For 7 films with (110) faces, we calculated the density of states near the Fermi level and work function with PW91, using GPAW 26.7.0. The results are given below. The geometries entering these calculations had been relaxed with PBEsol.

| crystal | crystal structure | film | DOS within 0.2 eV of the Fermi level (states/eV per atom) | work function (eV) |
|---|---|---|---|---|
| Al4Cu(110) | Immm | 9.0 Å | 0.394 | 3.954 |
| TaVC2(110) | P4/mmm | 10.8 Å | 0.532 | 3.908 |
| In(110) | – | 13 Å, In at the surface | 0.564 | 3.818 |
| Al2CoCu(110) | P4/mmm | 4.0 Å | 0.659 | 4.531 |
| MnFePdSi(110) | F-43m | 4.1 Å | 0.822 | 4.539 |
| Al2RhRu(110) | P4/mmm | 4.2 Å | 0.966 | 4.774 |
| In3W2(110) | – | 13 Å, W at the surface | 1.139 | 5.134 |

In3W2(110) has the largest work function in the table, and In(110) has the smallest work function. The density of states near the Fermi level mostly increases together with the work function. The trend does not hold for Al4Cu(110) and In(110). Although the work function of Al4Cu(110) is larger (3.954 eV compared with 3.818 eV), its density of states near the Fermi level is lower, at 0.394 states/eV per atom against 0.564 states/eV per atom.